## Densities of states near the Fermi level for a set of crystals of two elements

For 9 crystals of two elements, the following table gives the densities of states near the Fermi level as calculated with WC+SOC in GPAW. We use crystal structures that were relaxed beforehand with PBEsol. Unlike the other values, the mean atomic mass follows from the formula and requires no calculation.

\begin{tabular}{lrrr}
\hline
crystal & structure & mean atomic mass (u) & DOS within 0.2 eV of the Fermi level (states/eV per atom) \\
\hline
TaGe & zinc blende & 126.8 & 0.867 \\
Pt2Ge & P6\_3/mmc & 154.3 & 0.530 \\
MoC & zinc blende & 54.0 & 0.609 \\
RuSe2 & rutile & 86.3 & 0.465 \\
RuO2 & rutile & 44.4 & 0.564 \\
HfC & rock salt & 95.3 & 0.129 \\
TaC & zinc blende & 96.5 & 0.377 \\
Co2Ge & P6\_3/mmc & 63.5 & 1.038 \\
RuS2 & rutile & 55.1 & 0.367 \\
\hline
\end{tabular}

In this table, the mean atomic mass does not follow the density of states near the Fermi level in any clear way.